Calculated maximum gap near the Fermi level, defect formation energy and maximum shift of a host atom for point defects in crystals that contain carbon

Below, the maximum gap near the Fermi level, defect formation energy and maximum shift of a host atom are listed for 11 point defects in crystals that contain carbon. These values were obtained from calculations with PBE in the unnamed plane-wave code.

```
crystal	crystal structure	defect	max. gap near the Fermi level (eV)	defect formation energy (eV)	max. shift of a host atom (Å)
SiSn3C4	P-43m	O interstitial, cell of 33 atoms	1.2	-0.70	0.61
Si5GeC4	I-4	Ge-on-Si antisite (4-fold site), cell of 40 atoms	0.9	1.06	0.08
Cd2AgCCl	P4mm	Cl vacancy, cell of 29 atoms	0.6	1.94	0.68
Si4SnC5	R3m	Sn-on-Si antisite (site 3 of 4), cell of 30 atoms	1.1	2.34	0.25
GeC	wurtzite	H interstitial, cell of 49 atoms	1.5	2.86	0.45
FeAgC2O6	R-3	O vacancy, cell of 29 atoms	0.7	3.34	0.61
CoCO3	R-3c	O vacancy, cell of 39 atoms	0.6	4.39	0.53
TiSiC2	Cm	Si vacancy (site 4 of 5), cell of 39 atoms	0.3	5.42	1.68
C	diamond	C vacancy, cell of 53 atoms	2.1	6.07	0.13
SiC	P6_3mc	C interstitial, cell of 33 atoms	0.3	6.57	0.91
SnC	P6_3mc	Sn interstitial, cell of 37 atoms	0.3	7.60	1.77
```

A tendency can be seen for the maximum shift of a host atom to be smaller where the maximum gap near the Fermi level is larger. This does not hold for the H interstitial in GeC and the Ge-on-Si antisite in Si5GeC4. The maximum gap near the Fermi level of the H interstitial in GeC is larger (1.5 eV against 0.9 eV), but its maximum shift of a host atom is larger, at 0.45 Å against 0.08 Å.